In the table, calculated values of the density of states near the Fermi level, degree of spin polarisation near the Fermi level and maximum atomic spin moment are given for 10 crystals that contain copper. The calculations were performed with FLEUR at the WC level. The crystal structures had been relaxed beforehand with PBEsol.

\begin{tabular}{lrrrr}
\hline
crystal & structure & DOS within 0.2 eV of the Fermi level (states/eV per atom) & degree of spin polarisation (\%) & max. spin moment of an atom (μB) \\
\hline
MnCu2Sn & Cmcm & 0.5 & 21.3 & 3.20 \\
CoNiCu3Pt & P4mm & 1.0 & 57.4 & 1.71 \\
Co2Cu & I4/mcm & 1.1 & 69.5 & 1.67 \\
Co7Cu & C2/m & 1.1 & 71.9 & 1.67 \\
CoCu & C2 & 0.9 & 61.3 & 1.66 \\
Co4Ni3Cu & P-4m2 & 1.1 & 70.6 & 1.66 \\
Co6Cu & R-3m & 1.0 & 67.2 & 1.65 \\
CoNi2Cu4Pt & P4/mmm & 1.2 & 63.6 & 1.65 \\
NiCu3Pt & R3m & 0.8 & 42.3 & 0.42 \\
Ni3Cu4 & I4/mmm & 0.9 & 39.5 & 0.41 \\
\hline
\end{tabular}

A tendency is observed for the density of states near the Fermi level to be higher where the degree of spin polarisation near the Fermi level is higher. Not every pair fits. For Co2Cu the degree of spin polarisation near the Fermi level is 69.5 % and the density of states near the Fermi level is 1.1 states/eV per atom. For CoNi2Cu4Pt they are 63.6 % and 1.2 states/eV per atom. The density of states near the Fermi level of Co2Cu is lower, although its degree of spin polarisation near the Fermi level is higher.

Of all entries, Co7Cu has the highest degree of spin polarisation near the Fermi level and MnCu2Sn the lowest, with 71.9 % and 21.3 % respectively. For the 7 entries that contain cobalt, the degree of spin polarisation near the Fermi level averages 65.9 %. The remaining entries average 34.4 %.